All values below come from LDA calculations in FLEUR and give the effective hole mass and minimum direct gap of 7 crystals of three elements. The geometries are those relaxed beforehand with rVV10.

```
crystal    structure  hole mass (mₑ)  minimum direct gap (eV)
GeBi2Te4        R-3m           0.108                      0.5
SiGeP2          P3m1           0.452                      1.2
SnPb2I6        P-3m1           0.685                      1.8
Sc4GeTe7       P-3m1           0.438                      1.0
Ge2As2Te5      P-3m1           0.123                      0.4
CdSnO2        P4/nmm           0.872                      1.4
Sc2Ge2Se5      P-3m1           0.681                      0.8
```

As a rule, where the minimum direct gap is larger, the effective hole mass is larger too. Exceptions exist, among them GeBi2Te4 and Ge2As2Te5. The minimum direct gap of GeBi2Te4 is larger (0.5 eV versus 0.4 eV), while its effective hole mass is smaller (0.108 mₑ versus 0.123 mₑ). Averaged over the 3 crystals that contain tellurium, the minimum direct gap is 0.6 eV. The others average 1.3 eV.